### Computed values of density and mean nearest-neighbour distance for crystals of space group P4/mmm

The table below lists the density and mean nearest-neighbour distance of 11 crystals of space group P4/mmm, calculated with rev-vdW-DF2 in VASP. The mean atomic mass listed in the table is not a calculated result. It follows directly from the chemical formula.

```
crystal    mean atomic mass (u)  density (g/cm³)  mean nearest-neighbour distance (Å)
SrLaC12                      26             3.05                                 1.55
BaLaC12                      30             3.34                                 1.57
MgSn3O4                      56             5.55                                 2.21
ZrTaC2                       74            10.31                                 2.28
SnPbSO2                      78             7.52                                 2.33
K2CdCl2F2                    43             2.77                                 2.54
AlAuS2                       72             6.84                                 2.56
K2CdBr2F2                    55             3.36                                 2.59
K2CdI2F2                     69             3.75                                 2.66
InNi2Au                     107            12.24                                 2.70
Ga5Sb4P                      87             6.52                                 2.97
```

Of the crystals in the table, Ga5Sb4P has the largest mean nearest-neighbour distance (2.97 Å) and SrLaC12 the smallest (1.55 Å). A larger mean nearest-neighbour distance generally goes together with a higher mean atomic mass in this table. K2CdBr2F2 and ZrTaC2 run against this tendency. K2CdBr2F2 has the larger mean nearest-neighbour distance of the two (2.59 Å against 2.28 Å), yet its mean atomic mass is lower (55 u against 74 u). The calculations say nothing about whether all of these crystals can be made. Some of them have not been made and exist only as proposals.